# Table of formation energy and density for crystals that contain magnesium

Below are 17 crystals that contain magnesium with their formation energy and density. Each value was calculated in UPET with PET-OMat-S+D3(BJ).

\begin{tabular}{lrrr}
\hline
crystal & structure & formation energy (eV/atom) & density (g/cm³) \\
\hline
MgCdPb2P4 & I-4 & 0.051 & 5.3 \\
MgCdSn2Sb4 & I-4 & 0.002 & 5.2 \\
MgZnBrN & R3m & -0.732 & 5.1 \\
MgCdTe2 & Pmn2\_1 & -0.579 & 4.8 \\
MgCdTe2 & P3m1 & -0.578 & 4.8 \\
Mg4Zn4Te5Se3 & Pm & -0.681 & 4.5 \\
MgGeN2 & Pna2\_1 & -0.746 & 4.4 \\
MgMnTe2 & Pmn2\_1 & -0.432 & 4.4 \\
MgZn2Si3N6 & Cm & -0.767 & 4.2 \\
MgZn3Se2S2 & Fmm2 & -0.898 & 4.2 \\
Mg2Zn3SnSe3S3 & P31m & -0.786 & 4.1 \\
MgZnCd2S4 & P3m1 & -0.916 & 4.0 \\
MgCdBr2Cl2 & Cm & -1.592 & 3.9 \\
Mg5PbSe4S2 & Cm & -1.129 & 3.7 \\
MgB2Br8 & P-3m1 & -0.807 & 3.4 \\
Mg4Te2SeS & Pm & -1.048 & 3.4 \\
Mg2PI & R3m & -0.680 & 3.0 \\
\hline
\end{tabular}

Crystals with a higher density mostly have a higher formation energy as well. There are exceptions. Compare MgZn3Se2S2 and Mg2PI. MgZn3Se2S2 has the higher density, 4.2 g/cm³ against 3.0 g/cm³. But its formation energy is lower, -0.898 eV/atom against -0.680 eV/atom.

This also happens for MgZnBrN and MgMnTe2. MgZnBrN has a higher density than MgMnTe2 (5.1 g/cm³ vs. 4.4 g/cm³). Its formation energy is still lower than that of MgMnTe2 (-0.732 eV/atom vs. -0.432 eV/atom). MgCdPb2P4 has the highest density in the table, 5.3 g/cm³. Mg2PI has the lowest density, 3.0 g/cm³. Of the crystals listed, 6 contain cadmium. On average their density is 4.7 g/cm³. The other crystals average 4.0 g/cm³.